**Computed band gaps for crystals of space group Cmcm**

For 14 crystals of space group Cmcm I computed the band gaps with PBE0@PBE. The calculations were carried out in GPAW, and the table summarizes the results. For the geometries, I used structures relaxed beforehand with a different method, PBEsol. Unlike the other columns, the mean atomic mass is not a result of the calculations but is fixed by the formula.

```
crystal   mean atomic mass (u)  band gap (eV)
LiClO4                   17.73          8.933
Li4GeO4                  18.27          6.864
Li4ZrO4                  20.33          6.878
SrO2                     39.87          5.311
Nb3N5                    43.59          2.620
Zr3N2O3                  43.71          5.072
SrZrO3                   45.37          6.176
CsNaCl2                  56.70          6.914
SrHfO3                   62.82          6.522
Ag2S                     82.60          2.851
CsAgO                    85.59          3.358
Ag2AuCl3                 86.51          1.901
SrBiIO2                  91.10          4.528
AgAuS                   112.30          1.866
```

I observe a general tendency for the band gap to be smaller in crystals whose mean atomic mass is higher, with some exceptions. I find a departure from this tendency in CsNaCl2 and SrO2. The mean atomic mass is 56.70 u for CsNaCl2 and 39.87 u for SrO2, so it is higher for CsNaCl2, yet the band gap of CsNaCl2, 6.914 eV, is larger than the 5.311 eV of SrO2. Of the crystals in the table, 4 contain silver. Their band gap averages 2.494 eV, against 5.982 eV for all others.